Mean nearest-neighbour distance, elastic constant C11 and Young's modulus of crystals of space group I4/mmm

For 12 crystals of space group I4/mmm, we calculated the mean nearest-neighbour distance, elastic constant C11 and Young's modulus with MACE-MPA-0 in MACE 0.3.16, and the results are collected in the table below.

| crystal | mean nearest-neighbour distance (Å) | C11 (GPa) | Young's modulus (GPa) |
|---|---|---|---|
| CaC2 | 1.6992 | 106.85 | 58 |
| ZnCd2N2 | 2.0828 | 172.63 | 70 |
| Ba3Ga2O6 | 2.1868 | 134.04 | 112 |
| V7Ni | 2.5431 | 259.82 | 141 |
| V7Mn | 2.5501 | 273.44 | 160 |
| CoPd8 | 2.7260 | 246.76 | 150 |
| Ti2AlCu | 2.7584 | 133.18 | 122 |
| Ti2GaCu | 2.7660 | 152.33 | 122 |
| Ti2InCu | 2.8393 | 126.98 | 111 |
| Sr4Sb2O | 2.8616 | 81.11 | 66 |
| PtBi2 | 2.9952 | 79.60 | 24 |
| GaPb2 | 3.2163 | 52.17 | 22 |

V7Mn shows the highest elastic constant C11 in the set, 273.44 GPa, and GaPb2 the lowest, 52.17 GPa. There is a clear tendency for the Young's modulus to be higher in crystals whose elastic constant C11 is higher. For ZnCd2N2 and Ti2AlCu, the trend does not hold: the elastic constant C11 is 172.63 GPa for ZnCd2N2 and 133.18 GPa for Ti2AlCu, whereas the Young's modulus is 70 GPa and 122 GPa, respectively, so the Young's modulus of ZnCd2N2 is lower. The elastic constant C11 shows no steady trend down the group: Ti2AlCu 133.18 GPa, Ti2GaCu 152.33 GPa, Ti2InCu 126.98 GPa.